The table lists the density of states near the Fermi level and maximum shift of a host atom of 11 point defects in crystals that contain tantalum, calculated with PBEsol in VASP.

| crystal | crystal structure | defect | DOS within 0.4 eV of the Fermi level (states/eV per atom) | max. shift of a host atom (Å) |
|---|---|---|---|---|
| TaWMo4P6 | Pmm2 | H interstitial, cell of 25 atoms | 0.395 | 0.03 |
| TiTaSi4 | Amm2 | Ti-on-Si antisite (site 3 of 4), cell of 30 atoms | 0.422 | 0.15 |
| TaCo6W | P4/mmm | W-on-Co antisite (next to 8 Co and 4 W), −3.6% biaxial strain in the (001) plane, cell of 32 atoms | 0.885 | 0.08 |
| TaWMoN3 | P3m1 | Mo-on-W antisite, cell of 24 atoms | 0.463 | 0.02 |
| TaNbN2 | P-6 | Ta vacancy (3-fold site), cell of 35 atoms | 0.217 | 0.03 |
| TaC | rock salt | O interstitial, cell of 33 atoms | 0.294 | 0.33 |
| HfTaC2 | R-3m | Hf-on-Ta antisite, cell of 28 atoms | 0.253 | 0.03 |
| TiTa2NbAl12 | Pmmm | Al-on-Ta antisite, cell of 32 atoms | 0.301 | 0.05 |
| ZrTaC2 | P4/mmm | Zr vacancy, cell of 31 atoms | 0.271 | 0.04 |
| TaReTe2S2 | Imm2 | S vacancy (next to 2 Re and 1 Ta), cell of 23 atoms | 0.556 | 0.14 |
| TaNbAl6 | C2/m | Al vacancy (next to 8 Al, 1 Nb and 3 Ta), cell of 23 atoms | 0.381 | 0.15 |

Of the crystals listed, the W-on-Co antisite in TaCo6W has the highest density of states near the Fermi level, at 0.885 states/eV per atom, and the Ta vacancy in TaNbN2 the lowest, at 0.217 states/eV per atom. Across these crystals, the density of states near the Fermi level gives no clear guide to the maximum shift of a host atom. Averaged over the 3 crystals that contain tungsten, the density of states near the Fermi level is 0.581 states/eV per atom, against 0.337 states/eV per atom for the rest.